Calculated quantities: distance to the site's neighbours, substitution energy and density of states near the Fermi level. Set: 8 nitrogen-doped crystals that contain carbon. Method: r2SCAN+rVV10. Program: unnamed code.

| crystal | crystal structure | defect | mean distance to neighbours (Å) | substitution energy (eV) | DOS within 0.4 eV of the Fermi level (states/eV per atom) |
|---|---|---|---|---|---|
| Zr5Al2C3 | R-3m | N-doped, cell of 30 atoms | 2.3045 | −2.105 | 0.290 |
| TaMoC2 | P-6m2 | N-doped, cell of 48 atoms | 2.2246 | −2.110 | 0.454 |
| GeSn6C5 | P3m1 | N-doped, cell of 36 atoms | 2.2233 | −0.267 | 0.214 |
| Ta4NbC4 | I4/m | N-doped, cell of 36 atoms | 2.2195 | −0.875 | 0.319 |
| Si7C | C2/m | N-doped, cell of 32 atoms | 2.1329 | −0.835 | 0.115 |
| Nb2Si3C5 | P3m1 | N-doped, cell of 40 atoms | 1.9746 | −2.027 | 0.314 |
| Ga2CO | R3m | N-doped, cell of 28 atoms | 1.9735 | 1.886 | 0.107 |
| YC2 | I4/mmm | N-doped, cell of 24 atoms | 1.2974 | −1.105 | 0.240 |

Density of states near the Fermi level and substitution energy tend to move in opposite directions in this table. The tendency does not hold for N-doped Ta4NbC4 compared with N-doped Zr5Al2C3. Although the density of states near the Fermi level of N-doped Ta4NbC4 is higher (0.319 states/eV per atom against 0.290 states/eV per atom), its substitution energy, −0.875 eV, is higher than the −2.105 eV of N-doped Zr5Al2C3.

All defects are treated as neutral, with energies given for exchange of atoms with the pure elements.